The table summarizes PBEsol results from Quantum ESPRESSO for the density of states near the Fermi level and mean nearest-neighbour distance of 12 films that contain zirconium.

```
crystal         crystal structure                     film  DOS within 0.2 eV of the Fermi level (states/eV per atom)  mean nearest-neighbour distance (Å)
YZr(0001)                       –  11 Å, Zr at the surface                                                       1.99                                3.184
ZrTi2C(11-20)            P6_3/mmc                    4.5 Å                                                       1.12                                2.254
LiZr(100)                  P4/nmm                    7.5 Å                                                       0.96                                2.940
ZrNi(010)                    Cmcm                    9.9 Å                                                       0.89                                2.602
Zr3CN(0001)                     –   10 Å, C at the surface                                                       0.73                                2.188
ZrAl3(100)                 I4/mmm                    4.0 Å                                                       0.68                                2.730
ZrTiV2S4(010)                   –  12 Å, Zr at the surface                                                       0.67                                2.355
ZrNbN2(11-20)               P-6m2                    6.1 Å                                                       0.54                                2.089
ZrN(110)                rock salt                    8.0 Å                                                       0.53                                2.170
ZrNbC2(11-20)                R-3m                    6.4 Å                                                       0.45                                2.111
Zr2CN(100)                 P4/nmm                    9.8 Å                                                       0.39                                2.213
Zr3HfNbN5(010)               Imm2                    6.8 Å                                                       0.37                                2.177
```

Of all entries, YZr(0001) shows the largest mean nearest-neighbour distance, 3.184 Å, and ZrNbN2(11-20) the smallest, 2.089 Å. There is a general trend for the mean nearest-neighbour distance to be larger where the density of states near the Fermi level is higher.

Not every crystal follows this pattern. Compare ZrTi2C(11-20) and ZrAl3(100), whose density of states near the Fermi level values are 1.12 states/eV per atom and 0.68 states/eV per atom, respectively. Although the density of states near the Fermi level of ZrTi2C(11-20) is higher, its mean nearest-neighbour distance (2.254 Å) is smaller than that of ZrAl3(100) (2.730 Å). The tendency fails for ZrNbN2(11-20) and Zr2CN(100) too. Here ZrNbN2(11-20) is the one with the higher density of states near the Fermi level, 0.54 states/eV per atom as opposed to 0.39 states/eV per atom, while its mean nearest-neighbour distance is smaller than that of Zr2CN(100) (2.089 Å and 2.213 Å).